This table holds the calculated formation energy and net spin moment per atom of 16 crystals of space group R3m that contain selenium. The calculations were done in VASP 6.6.1 at the PBEsol level.

| crystal | formation energy (eV/atom) | net moment per atom (μB) |
|---|---|---|
| CrCdSeS | -0.3924 | 0.00 |
| CaMnSeS | -1.1894 | 1.25 |
| MnCd4Se5 | -0.4878 | 0.50 |
| Mn2TeSe | -0.0013 | 2.40 |
| ZrHf2V2Se10 | -0.7554 | 0.25 |
| MnZn4Se5 | -0.5706 | 0.50 |
| CdFeTeSe | -0.0219 | 0.96 |
| Mn5SeS4 | -0.3191 | 2.36 |
| MnGeTeSe | -0.1106 | 1.20 |
| NaGdSeS | -1.7824 | 1.75 |
| MnFeSeS | -0.2561 | 1.24 |
| CrGeTeSe | -0.0674 | 1.00 |
| CrCdSe2 | -0.2455 | 1.00 |
| MnCoSeS | -0.2713 | 0.26 |
| MnCdSe2 | -0.3812 | 1.25 |
| MnNiSeS | -0.3235 | 0.00 |

Although Mn5SeS4 and MnNiSeS are close in formation energy, at -0.3191 eV/atom and -0.3235 eV/atom, their net spin moment per atom is quite different (2.36 μB and 0.00 μB). If you sort the crystals by formation energy, the net spin moment per atom does not rise or fall in any clear pattern.